Band gap and effective electron mass of crystals that contain oxygen

We calculate the band gap and effective electron mass of 14 crystals that contain oxygen. We use r2SCAN and run the calculations in VASP 6.6.1. The table below shows the results. The column of mean atomic mass needs no calculation. The formula determines it.

```
crystal     structure  band gap (eV)  mean atomic mass (u)  electron mass (mₑ)
VBO4              I-4          3.268                 20.96               2.722
Li2SeO4        P2_1/c          5.030                 22.41               0.738
Si3GeO8          Pmmm          4.871                 23.74               0.450
BAsO4             I-4          5.362                 24.95               0.649
Al2GaInO6          R3          3.958                 33.45               0.317
Sc2Zr2O7        Fd-3m          2.339                 34.94               0.710
Zr3HfO8          C222          4.568                 48.35               0.654
Hf2SiSnO8        Cmm2          3.659                 52.65               0.644
TaSbO5           I4mm          2.506                 54.67               1.001
BaSrHfTiO6     P4/mmm          2.218                 54.73               0.713
In2Cd3SnO8         Cm          0.573                 58.11               0.159
ScInBi2O6          R3          3.377                 67.37               0.719
Bi4S3O3          P2/m          0.787                 98.01               0.285
Bi4TeSeO4        Cmmm          0.456                110.65               0.164
```

The table shows a trend. The mean atomic mass is usually lower in crystals whose band gap is larger. An exception is Zr3HfO8 against VBO4: Zr3HfO8 has the larger band gap of the two (4.568 eV against 3.268 eV), yet its mean atomic mass of 48.35 u is higher than that of VBO4 (20.96 u).

We see the same break with ScInBi2O6 and Sc2Zr2O7. For ScInBi2O6, the band gap is 3.377 eV and the mean atomic mass is 67.37 u. For Sc2Zr2O7, the band gap is 2.339 eV and the mean atomic mass is 34.94 u. So ScInBi2O6 has the larger band gap, yet its mean atomic mass is higher. BAsO4 has the largest band gap in the table, at 5.362 eV. Bi4TeSeO4 has the smallest, at 0.456 eV.